Crystals of two elements: density and volume per atom

The table lists the density and volume per atom of 15 crystals of two elements, calculated with r2SCAN in VASP. The mean atomic mass is not a result of the calculations. It follows from the formula.

| crystal | density (g/cm³) | mean atomic mass (u) | volume per atom (Å³) |
|---|---|---|---|
| SnO (P6_3/mmc) | 5.84 | 67.35 | 19.1 |
| InSe2 (P4/nmm) | 6.36 | 90.92 | 23.7 |
| CoRu3 (Cu3Au type) | 11.78 | 90.54 | 12.8 |
| WS (CsCl type) | 12.74 | 107.95 | 14.1 |
| BP (zinc blende) | 2.98 | 20.89 | 11.6 |
| InO2 (P6_3/mmc) | 5.83 | 48.94 | 13.9 |
| AuSb2 (fluorite) | 9.15 | 146.83 | 26.6 |
| Ti2O (CdI2 type) | 5.09 | 37.24 | 12.2 |
| WSe (rock salt) | 9.67 | 131.41 | 22.6 |
| Ta2Ga (cubic Laves) | 12.55 | 143.87 | 19.0 |
| InP3 (Cu3Au type) | 4.83 | 51.94 | 17.8 |
| As2S (I4_1/amd) | 5.04 | 60.63 | 20.0 |
| CaO (R3m) | 2.60 | 28.04 | 17.9 |
| Mg2Ge (antifluorite) | 3.14 | 40.41 | 21.4 |
| AlNi3 (Fm-3m) | 7.52 | 50.77 | 11.2 |

WS marks the upper end of the density range with 12.74 g/cm³, and CaO the lower end with 2.60 g/cm³. Crystals with a higher density tend to have a higher mean atomic mass as well. Compare WS and AuSb2: density 12.74 g/cm³ and 9.15 g/cm³, mean atomic mass 107.95 u and 146.83 u. Despite the higher density, WS has the lower mean atomic mass. Despite heavier atoms, AuSb2 is less dense than WS. The volume per atom accounts for this: 26.6 Å³ for AuSb2, 14.1 Å³ for WS. InO2 versus InP3 is a further counterexample: the density is higher for InO2 (5.83 g/cm³ against 4.83 g/cm³), whereas the mean atomic mass is lower for InO2 (48.94 u against 51.94 u). The lower density of InP3 relative to InO2 comes from its volume per atom (17.8 Å³ against 13.9 Å³), which outweighs its higher mean atomic mass.